## Table of surface energy and mean nearest-neighbour distance for films that contain silver

The table lists surface energy and mean nearest-neighbour distance for 18 films that contain silver. All values were calculated with MACE-MPA-0 in MACE.

| crystal | crystal structure | film | surface energy (J/m²) | mean nearest-neighbour distance (Å) |
|---|---|---|---|---|
| Ti4CuAg(110) | P4/mmm | 6.2 Å | 1.596 | 2.697 |
| AgMo(010) | P2_1/m | 8.2 Å | 1.558 | 2.552 |
| NiCu2Ag(100) | I-4m2 | 5.5 Å | 1.237 | 2.577 |
| Zn2AgBO4(100) | I-42m | 9.5 Å | 1.145 | 1.711 |
| AlCoAg(11-20) | P3m1 | 7.0 Å | 1.107 | 2.438 |
| Al2NiAg(11-20) | R-3m | 8.4 Å | 1.080 | 2.503 |
| AgAu2Pt3(100) | C2 | 9.3 Å | 0.989 | 2.783 |
| SrZrGa2Ag2(100) | Imm2 | 6.4 Å | 0.972 | 2.754 |
| AlAgAu(11-20) | R3m | 7.4 Å | 0.848 | 2.600 |
| Ag2O3(010) | Fdd2 | 13.0 Å | 0.790 | 2.019 |
| AgAu(10-10) | R-3m | 4.2 Å | 0.763 | 2.851 |
| La2AgIrSb2(11-20) | R3m | 7.1 Å | 0.757 | 2.759 |
| GaAg2(10-10) | P-62m | 13.6 Å | 0.747 | 2.751 |
| CaAg(001) | Cmcm | 13.7 Å | 0.589 | 3.032 |
| Ga2AgAsSe2(100) | I-4m2 | 6.0 Å | 0.405 | 2.469 |
| CrAgS2(11-20) | R3m | 3.5 Å | 0.352 | 2.321 |
| CrAgTe2(11-20) | R3m | 6.2 Å | 0.350 | 2.703 |
| BaAg2SnS4(001) | I222 | 8.3 Å | 0.231 | 2.544 |

In this table, the surface energy does not clearly track the mean nearest-neighbour distance. The mean nearest-neighbour distance ranges from 1.711 Å for Zn2AgBO4(100) to 3.032 Å for CaAg(001).